The table that follows gathers 13 crystals of space group F-43m that contain cadmium together with their density, mean nearest-neighbour distance, elastic constant C44 and shear modulus. The values are not measured but calculated, with PET-OMAD-S as implemented in UPET.

| crystal | density (g/cm³) | mean nearest-neighbour distance (Å) | C44 (GPa) | shear modulus (GPa) |
|---|---|---|---|---|
| LiGaCdPt | 10.3 | 2.72 | 47 | 21.60 |
| Li2CdIr | 8.8 | 2.69 | 46 | 15.81 |
| Li2CdPt | 8.6 | 2.73 | 35 | 12.40 |
| Li2TlCd | 7.2 | 2.92 | 37 | 16.32 |
| LiMgCdPd | 6.3 | 2.78 | 49 | 24.60 |
| Na2CdPb | 6.1 | 3.18 | 19 | 10.59 |
| MgIn4CdTe8 | 5.9 | 2.85 | 19 | 11.74 |
| Li2CdAg | 5.7 | 2.80 | 29 | 11.96 |
| MgIn4CdSe8 | 5.6 | 2.65 | 13 | 10.82 |
| Li2InCd | 5.4 | 2.88 | 42 | 21.02 |
| MgIn4CdS8 | 4.5 | 2.53 | 33 | 22.16 |
| Li2MgCd | 3.4 | 2.89 | 30 | 14.89 |
| MgAl4CdS8 | 3.1 | 2.42 | 49 | 29.75 |

I find that elastic constant C44 and shear modulus tend to rise together: where the elastic constant C44 is higher, the shear modulus is usually higher as well. Consider Li2CdIr and MgIn4CdS8. The elastic constant C44 is 46 GPa for Li2CdIr and 33 GPa for MgIn4CdS8, so Li2CdIr has the higher elastic constant C44. Its shear modulus, however, is lower: 15.81 GPa, as against 22.16 GPa.